### Minimum direct gap, electron affinity and ionisation energy computed for films that contain nitrogen

The table lists the minimum direct gap, electron affinity and ionisation energy of 7 films that contain nitrogen, calculated with optB86b-vdW in VASP. The geometries used here come from earlier relaxations with r2SCAN.

```
crystal        crystal structure    film  minimum direct gap (eV)  electron affinity (eV)  ionisation energy (eV)
Ge2SiN4(010)              P2_1/m   4.5 Å                      0.6                   5.581                     6.1
AlGaPN(11-20)               P3m1   5.2 Å                      1.3                   4.387                     5.5
ScGaN2(11-20)               P3m1  10.1 Å                      1.8                   2.708                     4.5
GaAlN2(11-20)                R3m   9.4 Å                      2.1                   3.791                     5.8
Ge2N2O(110)               Cmc2_1  19.7 Å                      2.3                   4.503                     6.7
Na3PN2O6(010)               Imm2  15.7 Å                      2.4                   3.090                     5.5
AlN(10-10)              wurtzite  16.3 Å                      2.8                   3.066                     5.8
```

The electron affinity and the ionisation energy tend to rise together: a larger electron affinity usually comes with a higher ionisation energy. AlGaPN(11-20) and AlN(10-10) run counter to this tendency. The electron affinity of AlGaPN(11-20) (4.387 eV) exceeds that of AlN(10-10) (3.066 eV), whereas the ionisation energy of AlGaPN(11-20) (5.5 eV) is lower than that of AlN(10-10) (5.8 eV).